Density and volume per atom, computed for crystals of space group P422

This table covers 13 crystals of space group P422. Their density and volume per atom were calculated with SevenNet-l3i5 using SevenNet 0.13.0. The column of mean atomic masses is taken from the formulas and not from the calculations.

| crystal | density (g/cm³) | volume per atom (Å³) | mean atomic mass (u) |
|---|---|---|---|
| Hf8AlGa3 | 11.5 | 20.0 | 138.67 |
| In8NiCuAg2 | 8.1 | 21.4 | 104.71 |
| ZrHfNb2O8 | 7.1 | 11.3 | 48.63 |
| Cr8B3C | 6.8 | 9.3 | 38.37 |
| TaVTe8 | 6.8 | 30.8 | 125.27 |
| ZrMoTe8 | 6.5 | 31.0 | 120.80 |
| ZrHfTi2O8 | 6.4 | 10.7 | 41.12 |
| ZrHfSi2O8 | 6.3 | 10.0 | 37.82 |
| ZrMoSe8 | 5.7 | 23.9 | 81.89 |
| BaAl4PbTe8 | 5.0 | 34.8 | 105.23 |
| CsK3Ag4F12 | 4.4 | 17.3 | 45.48 |
| TiAl8NiCu2 | 4.0 | 15.5 | 37.46 |
| ZrMoS8 | 3.7 | 19.7 | 44.37 |

In most cases, a crystal whose volume per atom is larger also has a higher mean atomic mass. BaAl4PbTe8 runs against this tendency: its volume per atom of 34.8 Å³ is larger than that of Hf8AlGa3 (20.0 Å³), yet its mean atomic mass, 105.23 u, is lower than the 138.67 u of Hf8AlGa3. The 3 crystals that contain tellurium have a mean volume per atom of 32.2 Å³. The others average 15.9 Å³.